### Calculated band gap and maximum zone-centre phonon frequency without LO shift of crystals that contain nitrogen

We calculate band gap and maximum zone-centre phonon frequency without LO shift for 10 crystals that contain nitrogen with PBE, using Quantum ESPRESSO, and list them below. The atomic mass column needs no calculation. Each value derives from the formula.

```
crystal    structure  band gap (eV)  max. phonon at Γ, no LO shift (cm⁻¹)  mean atomic mass (u)
AlGa2N3        P-3m1           1.45                                675.86                  34.7
ScAl2GaN4       P4mm           0.81                                730.99                  28.1
B4PN3             Cm           0.80                               1043.69                  14.5
Ca2ZnN2       I4/mmm           0.76                                657.97                  34.7
GaBPN           P3m1           0.44                                858.46                  31.4
Y2ScAlN4        R-3m           0.33                                627.41                  38.2
Ga2PN           P3m1           0.00                                544.28                  46.1
TiMoN2         P-6m2           0.00                                581.37                  43.0
Al2BP2N         P3m1           0.00                                859.33                  23.5
V2SiS2N2       P-6m2           0.00                                887.53                  31.7
```

At the top in maximum zone-centre phonon frequency without LO shift stands B4PN3 with 1043.69 cm⁻¹, at the bottom Ga2PN with 544.28 cm⁻¹. Crystals with a higher maximum zone-centre phonon frequency without LO shift tend to have a lower mean atomic mass.

Not every pair follows the rule. The maximum zone-centre phonon frequency without LO shift of V2SiS2N2 is higher than that of ScAl2GaN4, 887.53 cm⁻¹ against 730.99 cm⁻¹, yet its mean atomic mass, 31.7 u, is higher than that of ScAl2GaN4, 28.1 u. The mean maximum zone-centre phonon frequency without LO shift is 920.49 cm⁻¹ for the 3 crystals that contain boron and 672.20 cm⁻¹ for all others.